# Crystals of space group Pmm2 that contain nitrogen and their calculated mean nearest-neighbour distance and density of states near the Fermi level

For 8 crystals of space group Pmm2 that contain nitrogen, the table gives the mean nearest-neighbour distance and density of states near the Fermi level as obtained from LDA calculations carried out with SIESTA. Unlike the other columns, the mean atomic mass needs no calculation. It is fixed by the formula alone.

```json
[
  {"crystal": "TaNb3As2N2", "mean nearest-neighbour distance (Å)": 2.372, "DOS within 0.2 eV of the Fermi level (states/eV per atom)": 0.2, "mean atomic mass (u)": 79.7},
  {"crystal": "AlBSbN", "mean nearest-neighbour distance (Å)": 1.878, "DOS within 0.2 eV of the Fermi level (states/eV per atom)": 0.2, "mean atomic mass (u)": 43.4},
  {"crystal": "In4AsN3", "mean nearest-neighbour distance (Å)": 2.223, "DOS within 0.2 eV of the Fermi level (states/eV per atom)": 0.1, "mean atomic mass (u)": 72.0},
  {"crystal": "GaBAsN", "mean nearest-neighbour distance (Å)": 1.816, "DOS within 0.2 eV of the Fermi level (states/eV per atom)": 0.4, "mean atomic mass (u)": 42.4},
  {"crystal": "TaNbN2", "mean nearest-neighbour distance (Å)": 2.193, "DOS within 0.2 eV of the Fermi level (states/eV per atom)": 0.1, "mean atomic mass (u)": 75.5},
  {"crystal": "Zr2HfTiN4", "mean nearest-neighbour distance (Å)": 2.188, "DOS within 0.2 eV of the Fermi level (states/eV per atom)": 0.3, "mean atomic mass (u)": 58.1},
  {"crystal": "TiMoN2", "mean nearest-neighbour distance (Å)": 2.122, "DOS within 0.2 eV of the Fermi level (states/eV per atom)": 0.1, "mean atomic mass (u)": 43.0},
  {"crystal": "Zr2HfMoN4", "mean nearest-neighbour distance (Å)": 2.198, "DOS within 0.2 eV of the Fermi level (states/eV per atom)": 0.4, "mean atomic mass (u)": 64.1}
]
```

The mean nearest-neighbour distance ranges from 1.816 Å for GaBAsN to 2.372 Å for TaNb3As2N2. On the whole, the mean atomic mass is higher where the mean nearest-neighbour distance is larger. The trend does not hold for In4AsN3 and TaNbN2. With 2.223 Å, In4AsN3 has the larger mean nearest-neighbour distance (against 2.193 Å for TaNbN2), but its mean atomic mass is lower: 72.0 u against 75.5 u. With 2.193 Å and 2.188 Å, TaNbN2 and Zr2HfTiN4 are close in mean nearest-neighbour distance, yet their mean atomic mass is 75.5 u and 58.1 u respectively.